**Crystals of space group P3m1: minimum optical phonon frequency, maximum zone-centre phonon frequency without LO shift and volume per atom**

Each row of the table is one of 8 crystals of space group P3m1, and the columns give the minimum optical phonon frequency, maximum zone-centre phonon frequency without LO shift and volume per atom. These numbers were not measured but calculated, with r2SCAN+D4 in VASP 6.6.1.

```
crystal,min. optical phonon at Γ (cm⁻¹),"max. phonon at Γ, no LO shift (cm⁻¹)",volume per atom (Å³)
GaInSb2,35.6,210,31.66
MgHgTe2,26.4,247,34.24
MgHgSe2,32.5,275,27.61
In2AsP,49.9,309,26.81
Ga2AsP,97.0,363,21.21
AlInP2,79.8,424,22.75
GaAlP2,100.8,447,20.18
MgHgO2,34.6,601,14.30
```

As a rule, crystals with a larger volume per atom have a lower maximum zone-centre phonon frequency without LO shift, though the rule does not hold in every case. One exception is given by MgHgTe2 and GaInSb2, with values of volume per atom of 34.24 Å³ and 31.66 Å³ and values of maximum zone-centre phonon frequency without LO shift of 247 cm⁻¹ and 210 cm⁻¹. Here the crystal with the larger volume per atom, MgHgTe2, has the higher maximum zone-centre phonon frequency without LO shift. The volume per atom spans a range from 14.30 Å³ for MgHgO2 up to 34.24 Å³ for MgHgTe2. These are the smallest and largest values in the table.